Bulk modulus, transverse speed of sound, longitudinal speed of sound and electron–phonon coupling constant of crystals of two elements

This table gathers 12 crystals of two elements and gives the bulk modulus, transverse speed of sound, longitudinal speed of sound and electron–phonon coupling constant of each, as r2SCAN predicts them in the unnamed code.

```
crystal	structure	bulk modulus (GPa)	transverse speed of sound (km/s)	longitudinal speed of sound (km/s)	electron–phonon coupling λ
NbMo3	P4/mmm	248.43	3.3	6.3	0.264
YPt3	Cu3Au type	185.53	2.2	4.2	0.277
NbZn2	cubic Laves	156.22	3.4	5.8	0.281
AlCu	R-3m	123.82	3.0	5.8	0.308
MoP2	C2/m	185.94	4.6	7.7	0.332
AlRu	NiAs type	207.65	3.8	6.8	0.338
YAl2	cubic Laves	85.37	4.1	6.7	0.351
TiW2	CdI2 type	238.97	2.5	5.0	0.447
LuIn3	Cu3Au type	62.15	1.7	3.3	0.496
IrRu	P4/mmm	359.67	3.7	6.2	0.540
NiW3	Cu3Au type	288.66	2.2	4.8	0.561
MgB2	P6/mmm	153.31	6.9	11.0	0.684
```

We find no obvious pattern linking the electron–phonon coupling constant to the transverse speed of sound across the table. MgB2 has the largest electron–phonon coupling constant in the table, 0.684, while NbMo3 has the smallest, 0.264.